We calculated the band gaps of 13 crystals of four elements with r2SCANh, using VASP, and collect the results here. The crystal structures were relaxed beforehand with r2SCAN. The column with the mean atomic mass needs no calculation, since it follows from the formula.

```
crystal        structure  band gap (eV)  mean atomic mass (u)
MgSiAsP       I2_12_12_1           2.02                  39.6
Mg2Zn2TeS3          P3m1           1.22                  50.4
InGaZnO4             R3m           2.66                  44.8
Zn2Cd2TeS3          P3m1           0.48                  72.4
ZrTi3Pd4Sn4        P-43m           0.96                  94.6
Sc2Al3B3N8            Pm           3.33                  19.7
Sc7Ga5Ge6O30          P1           4.91                  32.9
AlIn5As3P3          P3m1           1.27                  76.6
LiLaTi2O6         P4/mmm           3.24                  33.8
ZnHgTeS              R3m           0.62                 106.4
Ga3BP2N2           P-4m2           1.07                  38.7
Ga3In2As4P           R3m           0.90                  76.9
Ta3Nb3As5P            Cm           0.00                 102.3
```

The band gap and the mean atomic mass tend to move in opposite directions, so a larger band gap usually comes with a lower mean atomic mass. One exception is ZrTi3Pd4Sn4, with a band gap of 0.96 eV and a mean atomic mass of 94.6 u, compared with Zn2Cd2TeS3, with a band gap of 0.48 eV and a mean atomic mass of 72.4 u. Its band gap is larger, but its mean atomic mass is higher. InGaZnO4 and Ga3BP2N2 also go against the tendency. The band gap of InGaZnO4 is larger (2.66 eV against 1.07 eV), but its mean atomic mass (44.8 u) is higher than that of Ga3BP2N2 (38.7 u).